Listed below are 9 point defects in crystals that contain silicon, each with its change in volume per atom, distance to the site's neighbours and substitution energy as calculated with PBEsol in VASP.

| crystal | crystal structure | defect | change in volume (%) | mean distance to neighbours (Å) | substitution energy (eV) |
|---|---|---|---|---|---|
| Si3Ge2SnN8 | C2 | Ga-doped, cell of 28 atoms | 2.134 | 1.91 | 3.12 |
| SiGe4SnN8 | C2/m | Ga-doped, cell of 28 atoms | 0.622 | 1.96 | 0.54 |
| Si3SnC4 | P3m1 | Ge-doped, cell of 32 atoms | 0.838 | 1.99 | 1.14 |
| TaSiC2 | P3m1 | Nb-doped, cell of 48 atoms | -0.011 | 2.08 | 0.13 |
| Si4PbC5 | P3m1 | As-doped, cell of 30 atoms | 4.766 | 2.28 | 2.11 |
| ZnBeSi2As4 | I-4 | Ga-doped, cell of 32 atoms | 0.011 | 2.45 | 0.69 |
| WSi2 | I4/mmm | Ge-doped, cell of 27 atoms | 0.637 | 2.64 | 0.76 |
| TiSi2 | Fddd | Hf-doped, cell of 36 atoms | 1.287 | 2.72 | 0.37 |
| Pt2Si | I4/mmm | Au-doped, cell of 24 atoms | 0.955 | 2.72 | 1.32 |

The change in volume per atom ranges from -0.011 % for Nb-doped TaSiC2 to 4.766 % for As-doped Si4PbC5. Broadly, the change in volume per atom and the substitution energy move in the same direction: the larger the one, the higher the other, with some exceptions. Against this tendency, Hf-doped TiSi2 has a larger change in volume per atom than Ge-doped WSi2 (1.287 % against 0.637 %) but a lower substitution energy (0.37 eV against 0.76 eV).